Crystals that contain nickel: elastic constant C11, Debye temperature and bulk modulus

The following table gathers 19 crystals that contain nickel, together with their elastic constant C11, Debye temperature and bulk modulus as calculated at the SevenNet-l3i5 level in SevenNet.

| crystal | structure | C11 (GPa) | elastic Debye temperature (K) | bulk modulus (GPa) |
|---|---|---|---|---|
| Ni3Os | I4/mmm | 399 | 413.62 | 331 |
| MnFeNi | P3m1 | 362 | 537.96 | 208 |
| Al3NiN | Pm-3m | 349 | 566.71 | 235 |
| Ta6FeNi | Pm-3 | 347 | 276.68 | 213 |
| Co3Ni3Pt2 | P4mm | 320 | 391.65 | 240 |
| CoNi6Pt | P4/mmm | 303 | 404.78 | 233 |
| Al3NiIrRu | P4mm | 285 | 363.88 | 199 |
| Al4CoNiRu2 | I4/mmm | 283 | 428.49 | 190 |
| FeCoNi6 | P4/mmm | 270 | 464.47 | 202 |
| Al4CoNiRh2 | I4mm | 264 | 392.22 | 177 |
| ThNi2P2 | P4/nmm | 247 | 341.13 | 172 |
| AlNi2Cu | P4/mmm | 242 | 408.20 | 176 |
| MnNi3 | Cu3Au type | 235 | 427.19 | 181 |
| HfVNi2 | P4/mmm | 189 | 222.47 | 183 |
| Sc2NiGeN4 | P-6m2 | 185 | 332.81 | 137 |
| SrZrNi4Si4 | P4mm | 168 | 348.88 | 103 |
| Sr2NiCuSb2 | P-6m2 | 103 | 223.95 | 53 |
| Cr3NiBi4 | P-3m1 | 75 | 166.29 | 60 |
| Cr3NiPb4 | P-3m1 | 63 | 157.20 | 57 |

There is a general tendency in the table for the Debye temperature to increase as the elastic constant C11 increases. Contrary to this tendency, Ta6FeNi has a higher elastic constant C11 than MnNi3 (347 GPa against 235 GPa), while its Debye temperature is lower (276.68 K against 427.19 K). With elastic constants C11 of 349 GPa and 347 GPa, Al3NiN and Ta6FeNi are practically alike in this respect, but their Debye temperatures of 566.71 K and 276.68 K are clearly apart. The Debye temperature is highest for Al3NiN, at 566.71 K, and lowest for Cr3NiPb4, at 157.20 K.